## Results for point defects in crystals that contain germanium: distance to the site's neighbours and change in volume per atom

The table lists distance to the site's neighbours and change in volume per atom for 13 point defects in crystals that contain germanium, calculated with GFN1-xTB in tblite.

```
crystal,crystal structure,defect,mean distance to neighbours (Å),change in volume (%)
SiGe2Sn,P3m1,16.7% P,2.520,-1.538
Si5Ge3,Pm,16.7% As,2.496,-1.528
Si4Ge3Sn,P3m1,"P-doped, cell of 32 atoms",2.472,-1.349
Ge4Sn,Imm2,12.5% As,2.460,-1.090
SiGe4Sn,P2_1,"As-doped, cell of 36 atoms",2.583,-0.662
Si4Ge5Sn3,P3m1,16.7% Al,2.553,-0.467
SiGeSn,P3m1,25% As,2.501,-0.114
Ge3Sn2,Cm,"As-doped, cell of 30 atoms",2.569,0.265
SiGe,Pmm2,"Bi-doped, cell of 32 atoms",2.679,1.343
Si3Ge4Sn,Amm2,"Bi-doped, cell of 32 atoms",2.732,1.388
Si3GeC6,Cm,8.33% Ga,2.306,1.634
Si2GeSn,P-4m2,"25% Pb, +2.4% biaxial strain in the (001) plane",2.657,1.801
Si4Ge3C,P-43m,25% Al,2.264,2.995
```

Distance to the site's neighbours ranges from 2.264 Å for Si4Ge3C with 25% Al to 2.732 Å for Bi-doped Si3Ge4Sn. Sorting the entries by change in volume per atom does not produce any recognizable order in distance to the site's neighbours. Mean distance to the site's neighbours: 2.561 Å for the 9 crystals that contain tin, 2.436 Å for the remaining crystals.